In a series of unnamed-code calculations with HISS, the lattice parameter a and density were determined for 12 crystals with the rock-salt structure, and the table summarizes the outcome.

```
crystal,a (Å),density (g/cm³)
GaN,4.1790,7.62
MgO,4.1870,3.65
TaN,4.3670,15.55
TaP,5.0084,11.20
GaP,5.0872,5.08
TaAs,5.1964,12.11
GaAs,5.3017,6.45
GaSb,5.7110,6.83
GaBi,5.9032,9.00
PbS,5.9507,7.54
PbSe,6.1536,8.16
PbTe,6.4994,8.10
```

In the present set, the density varies without any clear dependence on the lattice parameter a. Splitting the table into the 3 crystals that contain tantalum and the rest, we obtain mean density values of 12.95 g/cm³ and 6.94 g/cm³, respectively.